### Calculated density and volume per atom of crystals of space group Amm2

Below are the density and volume per atom of 11 crystals of space group Amm2. All values were calculated with r2SCAN in the unnamed plane-wave code.

```
crystal       density (g/cm³)  volume per atom (Å³)
KTaO3                     7.0                 12.71
Cu2AuSn                  11.5                 15.98
Si7Ge                     2.7                 20.44
AlWSe3S                   6.1                 21.80
KHf2FeO6                  6.6                 13.79
La2SiGe                   5.9                 26.50
MgIn                      4.9                 23.62
BaCaHf2O6                 7.4                 14.18
Al3InAs4                  4.3                 24.17
Zr2HfTi2NbN6              8.0                 11.03
ZrNbW2N2                 11.9                 13.53
```

As a tendency, crystals with a larger volume per atom showed a lower density. One exception was Cu2AuSn: its volume per atom was larger than that of KTaO3 (15.98 Å³ against 12.71 Å³), yet its density was higher (11.5 g/cm³ against 7.0 g/cm³). Although the volume per atom was larger for Cu2AuSn, its mean atomic mass of 111 u, against 54 u for KTaO3, made it the denser of the two. Of all entries, the density was highest for ZrNbW2N2 (11.9 g/cm³) and lowest for Si7Ge (2.7 g/cm³). With almost equal volume per atom (13.79 Å³ for KHf2FeO6, 13.53 Å³ for ZrNbW2N2), the two differed clearly in density, at 6.6 g/cm³ and 11.9 g/cm³. Some of these crystals exist only on paper, and the calculations did not show whether all of them can be made.